### The longitudinal speed of sound, minimum optical phonon frequency, Debye temperature and elastic constant C11 of crystals that contain zirconium

For 17 crystals that contain zirconium, the table shows the longitudinal speed of sound, minimum optical phonon frequency, Debye temperature and elastic constant C11. These were obtained from PET-OMat-S calculations in UPET 0.3.1.

```
crystal     structure  longitudinal speed of sound (km/s)  min. optical phonon at Γ (cm⁻¹)  elastic Debye temperature (K)  C11 (GPa)
Zr2NiAg        P4/mmm                               4.188                               95                            214        118
ZrCuPb       P6_3/mmc                               3.952                              -75                            264        157
ZrWSi            P3m1                               4.700                              133                            281        196
ZrNbSiGe          R3m                               5.469                              149                            340        186
Zr3N2             R3m                               5.951                               96                            398        302
Zr8N5           P-4m2                               6.354                              116                            469        306
ZrHf3N4          R-3m                               5.960                               87                            487        420
ZrHf2MoN4        P3m1                               6.157                               73                            492        378
Zr2Hf3N5         R-3m                               6.190                               79                            504        415
ZrHf2CN2         P3m1                               6.237                               93                            529        432
Zr3Hf2N5       I4/mmm                               6.550                               96                            531        409
Zr2Nb3N5       I4/mmm                               7.227                             -188                            538        396
ZrTaCN         P4/mmm                               6.753                              172                            564        490
ZrTa4N5         P-6m2                               6.602                               72                            573        577
ZrHfCN         P4/mmm                               6.793                              182                            582        450
Zr2Nb3C2N3        R3m                               7.664                               92                            630        430
ZrTi5N6         P-3m1                               9.017                              104                            785        454
```

Of all crystals in the table, ZrHfCN has the highest minimum optical phonon frequency, at 182 cm⁻¹. The lowest minimum optical phonon frequency belongs to Zr2Nb3N5, at -188 cm⁻¹. In this table, the longitudinal speed of sound and the minimum optical phonon frequency show no clear relation.

In this table, an imaginary frequency is listed as a negative number. Such a frequency shows that the structure is not stable in this form. These results say nothing about whether each crystal can be made. Some have so far only been described on paper.